### Sheets that contain tellurium: mean nearest-neighbour distance and ionisation energy

For 12 sheets that contain tellurium, the mean nearest-neighbour distance and ionisation energy were computed at the r2SCAN level in VASP 6.6.1 and are listed here.

```
crystal        mean nearest-neighbour distance (Å)  ionisation energy (eV)
SnBi2Te4                                    3.1068                     5.3
CdBi2Te4                                    3.0492                     5.5
In2PbTe4                                    3.0218                     5.5
MnBi2Te4                                    2.9995                     5.1
Bi2TeSe2                                    2.9484                     6.2
SbAsTe2Se                                   2.8909                     5.1
HfTe2                                       2.8893                     4.8
In2Sb4Te3Se6                                2.8105                     5.6
Al2Te3                                      2.7495                     5.6
In2TeSe                                     2.7177                     5.4
W2MoTe4Se2                                  2.6403                     5.0
Pt2SnTe2Se2S2                               2.5094                     5.8
```

No clear trend linked the mean nearest-neighbour distance to the ionisation energy in this set of crystals. SnBi2Te4 came out with the largest mean nearest-neighbour distance, 3.1068 Å, while Pt2SnTe2Se2S2 had the smallest mean nearest-neighbour distance, 2.5094 Å.